The table below collects the bulk modulus and transverse speed of sound for 10 crystals of space group Immm, computed with r2SCAN in the unnamed code.

```
crystal    bulk modulus (GPa)  transverse speed of sound (km/s)
VCu2                   183.70                               2.5
Sc4GaN5                214.30                               5.5
Sc2AlN3                224.78                               6.2
Li2Ag2SO                51.29                               1.4
Hf2GeSnO8              223.46                               3.7
Sc2InN3                202.68                               4.8
In2Se3                  42.48                               2.1
Sn3Se2S                 54.19                               2.3
Sc4AlN5                219.78                               6.2
Sc4InN5                207.05                               5.3
```

Look at this series, where one element moves down its group and nothing else changes: Sc4AlN5 6.2 km/s, Sc4GaN5 5.5 km/s, Sc4InN5 5.3 km/s. The transverse speed of sound goes down every time. On the whole, transverse speed of sound and bulk modulus go up together, in the sense that crystals whose transverse speed of sound is higher mostly have a higher bulk modulus. Not every pair fits. With 5.5 km/s, Sc4GaN5 has a higher transverse speed of sound than Hf2GeSnO8 (3.7 km/s), and still its bulk modulus of 214.30 GPa is lower than that of Hf2GeSnO8, 223.46 GPa. Here's one grouping: 5 crystals that contain scandium, with a mean transverse speed of sound of 5.6 km/s, and the others, with a mean of 2.4 km/s.